For 7 crystals that contain rubidium, we calculated the longitudinal speed of sound and density with PBEsol, using SIESTA. The results are collected in the table below. Unlike the calculated values, the mean atomic mass comes from the formula rather than from the calculations.

```
crystal    structure  longitudinal speed of sound (km/s)  density (g/cm³)  mean atomic mass (u)
RbKSn2O3        R-3m                                 3.6             4.38                    59
RbKWCl6        F-43m                                 2.8             3.72                    58
RbICl2          R-3m                                 2.4             3.67                    71
Rb2NaYCl6      Fm-3m                                 3.6             2.81                    50
Rb4IF3         Pm-3m                                 3.2             3.37                    66
Rb4I3F         Pm-3m                                 2.5             3.47                    93
RbKGeF6         P3m1                                 3.7             3.93                    35
```

Crystals with a higher mean atomic mass mostly show a lower longitudinal speed of sound, although not every pair need follow this. Compare RbKSn2O3 and RbKWCl6. RbKSn2O3 has the higher mean atomic mass, 59 u against 58 u, yet the longitudinal speed of sound of RbKSn2O3, at 3.6 km/s, is higher than the 2.8 km/s of RbKWCl6. Although their mean atomic mass is nearly identical, 59 u for RbKSn2O3 and 58 u for RbKWCl6, the two differ clearly in longitudinal speed of sound, with 3.6 km/s and 2.8 km/s.